## Calculated maximum shift of a host atom, outward shift of the neighbours and defect formation energy of tungsten vacancies in crystals that contain molybdenum

Below are 12 tungsten vacancies in crystals that contain molybdenum. Their maximum shift of a host atom, outward shift of the neighbours and defect formation energy were calculated with PET-OMAD-S. The program was UPET.

```
crystal   crystal structure                                                          defect  max. shift of a host atom (Å)  mean outward shift of neighbours (Å)  defect formation energy (eV)
W2MoSi6                C222                                     W vacancy, cell of 35 atoms                           0.11                                 -0.08                           2.5
WMoC                  I-4m2                                     W vacancy, cell of 29 atoms                           0.11                                 -0.06                           2.7
W3MoSi8                Pmmm                       W vacancy (site 2 of 2), cell of 23 atoms                           0.04                                 -0.04                           3.5
W4Mo3                I4/mmm              W vacancy (next to 4 Mo and 4 W), cell of 34 atoms                           0.04                                 -0.03                           3.3
W3MoN4                 P3m1                       W vacancy (site 3 of 3), cell of 31 atoms                           0.27                                 -0.03                           2.1
TaWMo                  I4mm                                     W vacancy, cell of 26 atoms                           0.06                                 -0.02                           3.7
TaNbW5Mo                R3m  W vacancy (next to 1 Mo, 1 Nb, 3 Ta and 9 W), cell of 31 atoms                           0.07                                 -0.02                           3.2
WMo3N4                P-3m1                                     W vacancy, cell of 31 atoms                           0.11                                  0.01                          -0.8
W4MoN5                P-6m2                       W vacancy (site 1 of 2), cell of 39 atoms                           0.16                                  0.02                          -2.3
WMoN2                  P3m1                       W vacancy (site 1 of 2), cell of 31 atoms                           0.20                                  0.04                          -0.1
TaWMoN3                P3m1                                     W vacancy, cell of 23 atoms                           0.12                                  0.06                          -0.9
WMoC2                  Pmm2                                     W vacancy, cell of 31 atoms                           0.09                                  0.08                           5.2
```

Crystals with a higher defect formation energy mostly have a smaller maximum shift of a host atom. Compare the W vacancy in W3MoN4 with the W vacancy in TaWMoN3. The W vacancy in W3MoN4 has a defect formation energy of 2.1 eV, the W vacancy in TaWMoN3 one of -0.9 eV. Still, the W vacancy in W3MoN4 has a larger maximum shift of a host atom, with 0.27 Å against 0.12 Å. Take the 5 crystals that contain nitrogen. Their maximum shifts of a host atom average 0.17 Å. The remaining crystals average 0.07 Å.

The defects are neutral. Their energies are for atoms exchanged with the pure elements.